Below are mean nearest-neighbour distance, density and formation energy for 14 crystals of space group P3m1. Every value is a calculated result. The calculations used PBEsol and were run in VASP 6.6.1.

| crystal | mean nearest-neighbour distance (Å) | density (g/cm³) | formation energy (eV/atom) |
|---|---|---|---|
| WMoSi | 2.6210 | 11.5 | 0.148 |
| Mg5AgAu6 | 2.7819 | 10.8 | -0.172 |
| CuPdSnBi | 2.6679 | 10.2 | -0.208 |
| MgCdHg8Se10 | 2.6466 | 7.3 | -0.325 |
| YIn4Sb3N8 | 2.1772 | 6.3 | 0.087 |
| Cd5HgTeSe5 | 2.6559 | 6.1 | -0.457 |
| CaZnCdSb2 | 2.8567 | 5.8 | -0.419 |
| Ga6SbAs5 | 2.4707 | 5.3 | -0.249 |
| ScGaIn2Sb4 | 2.7632 | 5.2 | -0.126 |
| BaSrZnAs2 | 2.8638 | 5.1 | -0.797 |
| Y2Sc3BN6 | 2.2084 | 5.0 | -1.337 |
| ZnBeSe2 | 2.2837 | 4.9 | -0.688 |
| MgBeHgS3 | 2.2932 | 4.5 | -0.776 |
| GaB3P2N2 | 1.7987 | 3.9 | -0.349 |

The highest formation energy in the table is that of WMoSi, 0.148 eV/atom. The lowest is that of Y2Sc3BN6, -1.337 eV/atom. As a rule, the density is higher in crystals whose formation energy is higher. ScGaIn2Sb4 and MgCdHg8Se10 are an example of an exception. Although the formation energy of ScGaIn2Sb4 is higher, at -0.126 eV/atom against -0.325 eV/atom, its density is lower, at 5.2 g/cm³ against 7.3 g/cm³.